# Table of maximum zone-centre phonon frequency without LO shift and Debye temperature for crystals of two elements

For 13 crystals of two elements, the maximum zone-centre phonon frequency without LO shift and Debye temperature listed here were obtained from calculations with PET-OMat-S, carried out in UPET 0.3.1.

\begin{tabular}{lrr}
\hline
crystal & max. phonon at Γ, no LO shift (cm⁻¹) & elastic Debye temperature (K) \\
\hline
ZrB2 (P6/mmm) & 748 & 910 \\
MnCo3 (Cu3Au type) & 266 & 586 \\
Hf3Mn (P4/mmm) & 173 & 221 \\
Au7Pd (Fm-3m) & 151 & 118 \\
GeO2 (P3\_221) & 885 & 354 \\
Si5Sn (C2/m) & 488 & 457 \\
GdPt5 (P6/mmm) & 229 & 268 \\
Co3Cu (P4/mmm) & 260 & 445 \\
FePd3 (P4/mmm) & 245 & 313 \\
Cu7Pd (Fm-3m) & 260 & 335 \\
Ag3Mo5 (C2/m) & 223 & 237 \\
Ge3Pb (P-4m2) & 231 & 212 \\
La3Pb (Cu3Au type) & 96 & 159 \\
\hline
\end{tabular}

The values of maximum zone-centre phonon frequency without LO shift lie between 96 cm⁻¹, found for La3Pb, and 885 cm⁻¹, found for GeO2. Taken as a whole, the table shows a higher Debye temperature for crystals whose maximum zone-centre phonon frequency without LO shift is higher. Compare GeO2 and MnCo3: the maximum zone-centre phonon frequency without LO shift is higher for GeO2 (885 cm⁻¹ against 266 cm⁻¹), whereas the Debye temperature of GeO2 is lower (354 K against 586 K). This does not follow the tendency. A further exception is found in Ge3Pb and Ag3Mo5: Ge3Pb has the higher maximum zone-centre phonon frequency without LO shift (231 cm⁻¹ against 223 cm⁻¹), yet its Debye temperature (212 K) is lower than that of Ag3Mo5 (237 K).